Table: band gap and lattice parameter a for crystals of space group P-31m that contain oxygen

The table lists band gap and lattice parameter a for 17 crystals of space group P-31m that contain oxygen, calculated with PBEsol in VASP.

<table>
<tr><th>crystal</th><th>band gap (eV)</th><th>a (Å)</th></tr>
<tr><td>CaW2O6</td><td>0.0</td><td>5.05</td></tr>
<tr><td>Li6Ta2NbO6</td><td>0.0</td><td>5.08</td></tr>
<tr><td>ScAl5Ag6O12</td><td>1.6</td><td>5.08</td></tr>
<tr><td>Li6TaNb2O6</td><td>0.0</td><td>5.09</td></tr>
<tr><td>AlGaIn2O4</td><td>0.0</td><td>5.11</td></tr>
<tr><td>LaCrTeO6</td><td>0.0</td><td>5.26</td></tr>
<tr><td>GeSb2O6</td><td>1.4</td><td>5.29</td></tr>
<tr><td>BaCaSb4O12</td><td>2.9</td><td>5.30</td></tr>
<tr><td>LiAlPb2O6</td><td>0.0</td><td>5.33</td></tr>
<tr><td>SnSb2O6</td><td>1.0</td><td>5.33</td></tr>
<tr><td>AlInAg2O4</td><td>0.9</td><td>5.33</td></tr>
<tr><td>PbSb2O6</td><td>1.9</td><td>5.33</td></tr>
<tr><td>Ge6O</td><td>0.0</td><td>5.43</td></tr>
<tr><td>ThZr2O6</td><td>4.1</td><td>5.47</td></tr>
<tr><td>AlIn5Ag6O12</td><td>0.5</td><td>5.57</td></tr>
<tr><td>Sc2GaIn3Cu6O12</td><td>0.7</td><td>5.58</td></tr>
<tr><td>Zr4Al2CO</td><td>0.0</td><td>5.61</td></tr>
</table>

No clear trend links lattice parameter a to band gap in this table.